The following table presents calculated values of the band gaps for 7 crystals that contain silicon. The calculations were performed in GPAW with LDA. The crystal structures used in these calculations had previously been relaxed with PBE. Whereas the other quantities were calculated, the mean atomic mass is fixed by the chemical formula.

```
crystal,structure,band gap (eV),mean atomic mass (u)
CoNi3Si8,Pm-3m,0.00,38.3
HfTi3Si2Ge2,Fmmm,0.00,65.4
PdIrSi2,Pmn2_1,0.00,88.7
SiGe,Ama2,0.30,50.4
Zr2Si2GeSnN8,Pm,1.73,38.7
MgZnSiO4,Imma,2.91,26.0
LaScSi2O7,C2,4.47,32.0
```

A tendency can be observed for the band gap to be smaller in crystals whose mean atomic mass is higher, though not without exceptions. SiGe departs from this tendency: its mean atomic mass is higher than that of CoNi3Si8 (50.4 u against 38.3 u), yet its band gap is larger (0.30 eV against 0.00 eV).